**Crystals of two elements: volume per atom and density**

We report here the volume per atom and density of 9 crystals of two elements, as calculated at the PBE level in VASP. Mean atomic masses were computed from the chemical formulae and do not depend on the calculations.

| crystal | volume per atom (Å³) | mean atomic mass (u) | density (g/cm³) |
|---|---|---|---|
| TaI (P6/mmm) | 25.9 | 153.9 | 9.85 |
| Cu2Pt (cubic Laves) | 13.1 | 107.4 | 13.64 |
| PbF2 (P-3m1) | 23.2 | 81.7 | 5.85 |
| Zn3Cu (Im-3m) | 16.8 | 64.9 | 6.41 |
| Mg4Au (P1) | 26.8 | 58.8 | 3.65 |
| SeS (zinc blende) | 27.9 | 55.5 | 3.31 |
| Si3Se2 (R32) | 20.5 | 48.4 | 3.93 |
| CaB12 (Im-3m) | 8.5 | 13.1 | 2.54 |
| MgB5 (R3m) | 8.2 | 13.1 | 2.66 |

At 13.64 g/cm³, the density of Cu2Pt is the highest in the set. The lowest value, 2.54 g/cm³, belongs to CaB12. Broadly speaking, the density follows the mean atomic mass: where one is higher, the other is usually higher. TaI and Cu2Pt depart from this pattern: with 153.9 u against 107.4 u, TaI has the higher mean atomic mass, yet its density of 9.85 g/cm³ is lower than the 13.64 g/cm³ found for Cu2Pt. Although its atoms are heavier, TaI is the less dense of the two because they take up more room, 25.9 Å³ per atom against 13.1 Å³ for Cu2Pt.

As volumes from PBE usually exceed the measured values slightly, the resulting densities are expected to be slightly low.